Overview of the calculated maximum shift of a host atom and outward shift of the neighbours of point defects in crystals that contain hafnium

The maximum shift of a host atom and outward shift of the neighbours of 10 point defects in crystals that contain hafnium are listed in the table below. All values were calculated with PET-OMat-S in UPET.

```
crystal    crystal structure                                               defect  max. shift of a host atom (Å)  mean outward shift of neighbours (Å)
HfAl2               P6_3/mmc                  Al-on-Hf antisite, cell of 36 atoms                           0.05                                  0.01
HfCoNiSi2               C2/m                  Co-on-Hf antisite, cell of 30 atoms                           0.05                                  0.00
ZrHfTiN3                P3m1                  Zr-on-Ti antisite, cell of 24 atoms                           0.06                                  0.05
ZrHf3C3N                Pmmm  C vacancy (next to 4 Hf and 2 Zr), cell of 31 atoms                           0.09                                  0.08
ZrHfTi2O8                 P2    Hf-on-Ti antisite (site 1 of 2), cell of 36 atoms                           0.10                                  0.08
ZrHf3C2N2             I4/mmm   Hf vacancy (next to 2 C and 4 N), cell of 31 atoms                           0.10                                  0.10
ZrHfN2                 P-3m1                         Hf vacancy, cell of 31 atoms                           0.11                                  0.11
ZrHfSi2O8              I-4m2           Si vacancy (site 1 of 2), cell of 35 atoms                           0.12                                  0.08
ZrHfCN                  P3m1                          N vacancy, cell of 35 atoms                           0.13                                  0.07
HfO2                       –                  Hf vacancy, sheet, cell of 35 atoms                           0.19                                  0.19
```

The outward shift of the neighbours is largest for the Hf vacancy in HfO2 (0.19 Å) and smallest for the Co-on-Hf antisite in HfCoNiSi2 (0.00 Å). Crystals with a larger maximum shift of a host atom tend to have a larger outward shift of the neighbours as well. An exception to this tendency is provided by the N vacancy in ZrHfCN and the Hf vacancy in ZrHf3C2N2: the N vacancy in ZrHfCN has the larger maximum shift of a host atom of the two (0.13 Å against 0.10 Å), yet its outward shift of the neighbours (0.07 Å) is smaller than that of the Hf vacancy in ZrHf3C2N2 (0.10 Å). For the remaining crystals the mean outward shift of the neighbours is 0.06 Å, whereas for the 3 crystals that contain oxygen it is 0.12 Å.